The table below lists the elastic constant C11, bulk modulus, elastic constant C44 and band gap of 10 crystals of space group I-4m2, all calculated with PBE in Quantum ESPRESSO.

| crystal | C11 (GPa) | bulk modulus (GPa) | C44 (GPa) | band gap (eV) |
|---|---|---|---|---|
| AlGa2As3 | 124.9 | 63.58 | 50.77 | 0.633 |
| LuTaO4 | 345.2 | 166.53 | 11.04 | 2.733 |
| AlGa2Sb3 | 90.3 | 46.66 | 36.19 | 0.154 |
| TiWO4 | 499.4 | 177.34 | 57.56 | 0.000 |
| AlGa2P3 | 154.4 | 78.81 | 62.89 | 1.678 |
| Si5Sn | 152.5 | 75.77 | 60.41 | 0.298 |
| KAlF4 | 32.5 | 17.67 | 2.02 | 6.390 |
| AlIn2As2P | 107.4 | 58.64 | 41.13 | 0.429 |
| Sc2AlN3 | 260.0 | 153.21 | 71.57 | 2.122 |
| HfSi2SnO8 | 357.5 | 196.05 | 90.95 | 2.613 |

The elastic constant C11 ranges from 32.5 GPa for KAlF4 up to 499.4 GPa for TiWO4. In general, the elastic constant C11 and the bulk modulus go up together, although not in every case.

This does not hold for TiWO4 and HfSi2SnO8, though: the elastic constant C11 of TiWO4 is higher (499.4 GPa compared with 357.5 GPa), yet its bulk modulus is lower than that of HfSi2SnO8 (177.34 GPa compared with 196.05 GPa). For the 3 crystals in the table that contain oxygen, the mean elastic constant C11 comes to 400.7 GPa. For all the others it is 131.7 GPa. We can follow a single element down its group in AlGa2P3 154.4 GPa, AlGa2As3 124.9 GPa, AlGa2Sb3 90.3 GPa. The elastic constant C11 decreases at each step.